The table lists the density of states near the Fermi level and work function of 6 films that contain silicon, calculated with HSE06 in the unnamed code. Input structures were relaxed with r2SCAN in a separate step.

| crystal | crystal structure | film | DOS within 0.2 eV of the Fermi level (states/eV per atom) | work function (eV) |
|---|---|---|---|---|
| NiSi2(311) | fluorite | 19.5 Å | 0.18 | 5.0 |
| PtSi(110) | Pnma | 6.1 Å | 0.30 | 5.0 |
| ThAu2Si2(100) | I4/mmm | 6.5 Å | 0.40 | 4.4 |
| ThOsSi3(100) | I4mm | 6.3 Å | 0.25 | 4.2 |
| TiSi(110) | Pnma | 6.3 Å | 0.43 | 3.9 |
| BaPtSi3(100) | I4mm | 6.6 Å | 0.44 | 3.7 |

The highest density of states near the Fermi level is found for BaPtSi3(100), the lowest density of states near the Fermi level for NiSi2(311). Crystals with a higher density of states near the Fermi level tend to have a smaller work function. For PtSi(110) and ThOsSi3(100) the trend does not hold: PtSi(110) has the higher density of states near the Fermi level (0.30 states/eV per atom, 0.25 states/eV per atom for ThOsSi3(100)), and its work function of 5.0 eV is larger than the 4.2 eV of ThOsSi3(100).